# Calculated outward shift of the neighbours and defect formation energy of point defects in crystals that contain tellurium

Here are 19 point defects in crystals that contain tellurium, each with its outward shift of the neighbours and defect formation energy as calculated using PET-OMat-S+D3(BJ) in UPET.

| crystal | crystal structure | defect | mean outward shift of neighbours (Å) | defect formation energy (eV) |
|---|---|---|---|---|
| BiSb3Te3Se3 | R3m | Se vacancy (next to 3 Sb), cell of 29 atoms | -0.06 | 1.784 |
| Sr3Te2Se | P-6m2 | Sr vacancy (next to 6 Te), cell of 23 atoms | 0.00 | 5.556 |
| Ga2TeS | P-6m2 | Te-on-S antisite, +1.5% biaxial strain in the (0001) plane, cell of 32 atoms | 0.12 | 0.495 |
| In4Te2SeS | P3m1 | Te-on-In antisite (site 1 of 4), cell of 32 atoms | 0.17 | 1.914 |
| Bi3Te2Se | P3m1 | Bi-on-Se antisite (3-fold site), cell of 36 atoms | 0.03 | 0.728 |
| MgAg2GeTe4 | I-42m | Ge-on-Mg antisite, cell of 32 atoms | 0.02 | 1.890 |
| MgZnHg3Te5 | Imm2 | Hg vacancy (site 1 of 3), cell of 29 atoms | -0.36 | 1.557 |
| Sb2Te3 | R-3m | Te-on-Sb antisite, cell of 35 atoms | 0.03 | 0.906 |
| Bi2Sb2Te5Se | Pm | Bi-on-Sb antisite (next to 1 Se and 5 Te), cell of 30 atoms | 0.05 | -0.230 |
| MgCd4Te4S | Cm | Cd vacancy (site 1 of 4), cell of 29 atoms | -0.37 | 2.561 |
| Cd3HgTe4 | Pm | Cd-on-Hg antisite, cell of 32 atoms | -0.01 | -0.553 |
| Bi2Sb2Te3S3 | R3m | Bi vacancy (next to 6 S), cell of 29 atoms | 0.21 | 2.328 |
| MgCd2Te2Se | P3m1 | Te vacancy (next to 4 Cd), cell of 23 atoms | -0.19 | 2.382 |
| As2Te3 | C2/m | Te vacancy (site 1 of 3), cell of 29 atoms | 0.15 | 1.426 |
| GaIn5Te2Se4 | P3m1 | Se-on-Te antisite (site 2 of 2), cell of 36 atoms | -0.09 | -0.570 |
| BiSbTe3 | R3m | Bi vacancy, cell of 34 atoms | -0.04 | 1.724 |
| ZnTe | P6_3mc | Zn-on-Te antisite (site 1 of 2), cell of 32 atoms | -0.06 | 4.181 |
| Cd2TeSe | P3m1 | Cd-on-Te antisite, +1.5% biaxial strain in the (0001) plane, cell of 36 atoms | 0.12 | 2.848 |
| Ga2In2TeSe3 | P3m1 | Se vacancy (site 1 of 3), cell of 31 atoms | -0.31 | 2.241 |

As far as this table goes, the outward shift of the neighbours and the defect formation energy seem to be unrelated. The Sr vacancy in Sr3Te2Se has the highest defect formation energy in the table, 5.556 eV, and the Se-on-Te antisite in GaIn5Te2Se4 the lowest defect formation energy, -0.570 eV.